Table of maximum atomic spin moment and density of states near the Fermi level for crystals of space group R-3m that contain oxygen

We ran PBE calculations in GPAW 26.7.0 for 7 crystals of space group R-3m that contain oxygen, and the table gives their maximum atomic spin moment and density of states near the Fermi level. The geometries were taken from an earlier relaxation with PBEsol. Unlike the other columns, the mean atomic mass comes from the formula and was not calculated.

| crystal | max. spin moment of an atom (μB) | DOS within 0.2 eV of the Fermi level (states/eV per atom) | mean atomic mass (u) |
|---|---|---|---|
| Fe2SO | 2.93 | 1.03 | 39.94 |
| Fe2TeO | 2.85 | 0.75 | 63.82 |
| TiOF | 0.81 | 0.71 | 27.62 |
| MgCoO2 | 2.55 | 0.65 | 28.81 |
| LiNiO2 | 0.79 | 0.59 | 24.41 |
| CoNiO2 | 2.34 | 0.58 | 37.41 |
| HfVO4 | 1.05 | 0.48 | 48.90 |

The mean atomic mass and the maximum atomic spin moment tend to rise together: a higher mean atomic mass usually comes with a larger maximum atomic spin moment. The tendency does not hold for HfVO4 and MgCoO2. The mean atomic mass of HfVO4 is higher, at 48.90 u against 28.81 u, but its maximum atomic spin moment is smaller: 1.05 μB against 2.55 μB. The largest maximum atomic spin moment in the table belongs to Fe2SO, at 2.93 μB. At the other end is LiNiO2, with 0.79 μB.